**Calculated values of substitution energy and gap between filled and empty levels for sulfur-doped crystals**

The following table contains calculated substitution energy and gap between filled and empty levels for 9 sulfur-doped crystals. The calculations were done with r2SCAN in the unnamed plane-wave code.

\begin{tabular}{lrrrr}
\hline
crystal & crystal structure & defect & substitution energy (eV) & gap between filled and empty levels (eV) \\
\hline
AlGa3P2N2 & Cm & S-doped, cell of 32 atoms & 0.01 & 0.0 \\
YAlAsP & Pmm2 & S-doped, cell of 32 atoms & -0.84 & 0.0 \\
GeSb2Te4 & R3m & S-doped, cell of 28 atoms & -0.01 & 0.3 \\
ZnI2 & – & S-doped, sheet, cell of 36 atoms & 1.44 & 0.8 \\
AlCuSe2 & I-42d & S-doped, cell of 32 atoms & -0.42 & 1.5 \\
Mg2ZnCdSe4 & I-42m & S-doped, cell of 32 atoms & -0.26 & 2.3 \\
YGaO3 & P6\_3cm & S-doped, cell of 30 atoms & 3.54 & 3.2 \\
Ba2LaTaO6 & R-3 & S-doped, cell of 30 atoms & 2.70 & 3.3 \\
KZn2BBr2O3 & R32 & S-doped, cell of 36 atoms & 2.88 & 4.0 \\
\hline
\end{tabular}

In this set, the substitution energy is highest for S-doped YGaO3 and lowest for S-doped YAlAsP. As a rule, though with some exceptions, I find a higher substitution energy for crystals whose gap between filled and empty levels is larger.

The tendency does not hold for S-doped AlCuSe2 and S-doped AlGa3P2N2. The gap between filled and empty levels of S-doped AlCuSe2 is larger (1.5 eV, against 0.0 eV for S-doped AlGa3P2N2). Its substitution energy is lower (-0.42 eV, against 0.01 eV). I find a mean substitution energy of 3.04 eV for the 3 crystals that contain oxygen, and -0.01 eV for the rest.

The defect energies are for neutral defects, taking the pure elements as the source and sink of exchanged atoms.